Listed below are 7 sheets that contain germanium with their electron affinity, minimum direct gap and ionisation energy. The values were calculated in GPAW 26.7.0 at the MS2 level. Before these calculations, all structures had been relaxed with rev-vdW-DF2.

| crystal | form | electron affinity (eV) | minimum direct gap (eV) | ionisation energy (eV) |
|---|---|---|---|---|
| GeSnO2 | single layer | 4.1 | 2.106 | 5.837 |
| Al2Ge2S5 | single layer | 5.3 | 1.242 | 5.510 |
| GeSnS2 | single layer | 3.9 | 1.487 | 4.869 |
| GeSnSe2 | single layer | 4.0 | 1.196 | 4.824 |
| Ge2SeS | 3 layers | 3.6 | 1.337 | 4.823 |
| GeSnTe2 | single layer | 3.8 | 0.729 | 4.529 |
| Ge2TeSe | single layer | 3.7 | 0.741 | 4.345 |

The minimum direct gap tended to follow the ionisation energy. Crystals whose ionisation energy was higher generally showed a larger minimum direct gap. One counterexample was Al2Ge2S5, whose ionisation energy of 5.510 eV was higher than that of GeSnS2, at 4.869 eV. Its minimum direct gap, 1.242 eV, was nevertheless smaller than the 1.487 eV found for GeSnS2. The largest minimum direct gap in the table, 2.106 eV, was found for GeSnO2. The smallest, 0.729 eV, was found for GeSnTe2.